Results for crystals that contain tin: density, minimum direct gap and volume per atom

For 10 crystals that contain tin, density, minimum direct gap and volume per atom were calculated with r2SCAN in VASP 6.6.1 and are given in the table. The mean atomic mass needed no calculation beyond the formula.

```
crystal,structure,density (g/cm³),mean atomic mass (u),minimum direct gap (eV),volume per atom (Å³)
Si5Sn3,Pm,4.082,62.07,0.5,25.2
HfGeSn2P4,Cm,4.831,76.55,0.9,26.3
SnO2,Pa-3,7.554,50.24,1.6,11.0
BaMgSn2O6,P4/mmm,6.150,49.50,2.1,13.4
SiGe2SnO8,Pmmm,6.026,35.00,2.4,9.6
Ba3Ti2SnO9,Cmmm,6.446,51.36,2.8,13.2
CaGeSn2O6,P4/mmm,5.702,44.61,2.9,13.0
SnO2,I-42d,3.718,50.24,2.9,22.4
CaSnO3,I4/mcm,5.449,41.36,3.1,12.6
Hf3SnO8,P2/m,8.767,65.18,3.8,12.3
```

A tendency showed between volume per atom and density: as one rose, the other mostly fell. The comparison of BaMgSn2O6 with CaSnO3 ran the other way. With 13.4 Å³ against 12.6 Å³, BaMgSn2O6 had the larger volume per atom, yet its density of 6.150 g/cm³ was higher than the 5.449 g/cm³ of CaSnO3. Density is the mean atomic mass divided by the volume per atom. For BaMgSn2O6 the mean atomic mass was 49.50 u, against 41.36 u for CaSnO3, which made BaMgSn2O6 denser despite its larger volume per atom. The density ranged from 3.718 g/cm³ for SnO2 (I-42d) to 8.767 g/cm³ for Hf3SnO8.